Calculated volume per atom and density of crystals that contain lanthanum

The table lists the volume per atom and density of 14 crystals that contain lanthanum, calculated with PBE in VASP. The mean atomic mass is not a calculated result but follows from the chemical formula.

```
crystal,structure,volume per atom (Å³),mean atomic mass (u),density (g/cm³)
La2YAl3O9,P-3m1,10.798,39,6.066
LaScTiSnO6,F-43m,12.932,45,5.732
LaAsO4,Cmc2_1,12.922,46,5.950
La2ScFeO6,R-3,12.555,47,6.277
La2TiFeO6,P4/mmm,12.124,48,6.540
LaAl2B,P6_222,18.770,51,4.505
LaCoPO,P4/nmm,16.462,61,6.173
LaCu5,P6/mmm,16.082,76,7.858
LaZn2SnAs,P4/nmm,22.640,93,6.796
LaGa2Pd2,P4/nmm,20.016,98,8.150
LaNiHgSi,Cmmm,20.877,107,8.477
LaAs,rock salt,29.682,107,5.981
La4Cu2AgHgSb8,I-42m,26.393,123,7.728
La7Pd3,P6_3mc,30.926,129,6.935
```

A higher mean atomic mass mostly goes with a larger volume per atom, though not in every case. Compared with LaScTiSnO6, La2TiFeO6 has a higher mean atomic mass (48 u versus 45 u) and yet a smaller volume per atom (12.124 Å³ versus 12.932 Å³).

Values of volume per atom range from 10.798 Å³ for La2YAl3O9 to 30.926 Å³ for La7Pd3. For the 6 crystals that contain oxygen, the mean volume per atom comes to 12.966 Å³. The other crystals average 23.173 Å³.